# Table of volume per atom and Fermi velocity, crystals of two elements

The following table contains the volume per atom and Fermi velocity of 10 crystals of two elements. All values are calculated, using LDA in VASP.

| crystal | volume per atom (Å³) | mean Fermi velocity (×10⁵ m/s) |
|---|---|---|
| HgSe (rock salt) | 22.331 | 7.1 |
| PdTe (NiAs type) | 20.625 | 6.1 |
| Cu3Pt (P4/mmm) | 11.965 | 8.3 |
| VRh3 (Cu3Au type) | 12.981 | 4.9 |
| GaRu3 (I4/mmm) | 13.255 | 3.6 |
| LiPd (CsCl type) | 12.234 | 7.5 |
| Ag3Au (Pmm2) | 16.199 | 11.4 |
| ZnCu (Pmma) | 11.908 | 11.8 |
| GeSn (rock salt) | 22.641 | 13.5 |
| ZnPd3 (R-3m) | 13.876 | 4.1 |

No clear relation between the volume per atom and the Fermi velocity is apparent in this table. The volume per atom ranges from 11.908 Å³ for ZnCu to 22.641 Å³ for GeSn. Although the volume per atom is almost identical for HgSe and GeSn, at 22.331 Å³ and 22.641 Å³, their Fermi velocity differs markedly: 7.1 ×10⁵ m/s against 13.5 ×10⁵ m/s.